Crystals of space group P1 that contain tellurium: lattice parameter b, lattice parameter c and band gap

For 8 crystals of space group P1 that contain tellurium, we collect here the lattice parameter b, lattice parameter c and band gap as obtained from HSE06 calculations carried out in VASP.

| crystal | b (Å) | c (Å) | band gap (eV) |
|---|---|---|---|
| Al2TeSe2 | 6.93 | 6.9504 | 2.95 |
| Al3GaTe2Se2S2 | 7.21 | 7.2208 | 2.78 |
| AlGa3Te2Se2S2 | 7.22 | 7.2511 | 2.77 |
| Ga2TeSe2 | 6.94 | 6.9429 | 2.05 |
| Ga4Te5Se | 7.22 | 7.2425 | 1.57 |
| BeCu2GeTeSe3 | 5.67 | 6.7123 | 1.23 |
| BeCu2GeTe3Se | 5.86 | 6.9923 | 0.87 |
| Al2CuAgTe4 | 7.55 | 8.7374 | 0.79 |

The largest lattice parameter c in the table belongs to Al2CuAgTe4 (8.7374 Å), and the smallest to BeCu2GeTeSe3 (6.7123 Å). In most cases, a crystal with a larger lattice parameter b than another also has a larger lattice parameter c.

Among the departures from this tendency is Ga2TeSe2. Its lattice parameter b of 6.94 Å exceeds the 5.86 Å of BeCu2GeTe3Se, whereas its lattice parameter c (6.9429 Å) is smaller than the 6.9923 Å found for BeCu2GeTe3Se. The mean lattice parameter c is 7.5399 Å among the 4 crystals that contain aluminium and 6.9725 Å among the remaining ones.